# Computed formation energy, minimum optical phonon frequency and maximum zone-centre phonon frequency without LO shift for crystals that contain zirconium

For 8 crystals that contain zirconium, the formation energy, minimum optical phonon frequency and maximum zone-centre phonon frequency without LO shift were calculated with PBEsol using VASP and are given below. Mean atomic masses follow from the composition and are not outputs of the calculations.

| crystal | structure | formation energy (eV/atom) | min. optical phonon at Γ (cm⁻¹) | mean atomic mass (u) | max. phonon at Γ, no LO shift (cm⁻¹) |
|---|---|---|---|---|---|
| ZrV2Co2 | I4/mmm | 0.0438 | 130.2 | 62.19 | 316 |
| ZrPCl | P-4m2 | −0.8994 | −50.2 | 52.55 | 324 |
| Ca6ZrO8 | Fm-3m | −3.1779 | 117.5 | 30.65 | 597 |
| ZrTi3N2 | Amm2 | −1.4284 | 72.4 | 43.81 | 620 |
| ZrTaN2 | P-6m2 | −1.6005 | 143.5 | 75.05 | 661 |
| ZrO2 | Pbcn | −3.4944 | 89.8 | 41.07 | 757 |
| ZrTiSn2O6 | P4/mmm | −2.3489 | −216.8 | 47.25 | 757 |
| Zr2HfO6 | C2 | −3.2191 | 23.2 | 50.77 | 939 |

The highest formation energy belongs to ZrV2Co2 (0.0438 eV/atom), the lowest to ZrO2 (−3.4944 eV/atom). Crystals with a higher maximum zone-centre phonon frequency without LO shift tend to have a lower formation energy.

The trend does not hold for ZrTaN2 and Ca6ZrO8. Although the maximum zone-centre phonon frequency without LO shift of ZrTaN2 is higher (661 cm⁻¹ versus 597 cm⁻¹), its formation energy, −1.6005 eV/atom, is higher than that of Ca6ZrO8, −3.1779 eV/atom. The mean formation energy is −3.0601 eV/atom among the 4 crystals that contain oxygen and −0.9711 eV/atom among the others. Imaginary phonon frequencies are listed as negative values. Their presence means the structure is not stable in this form.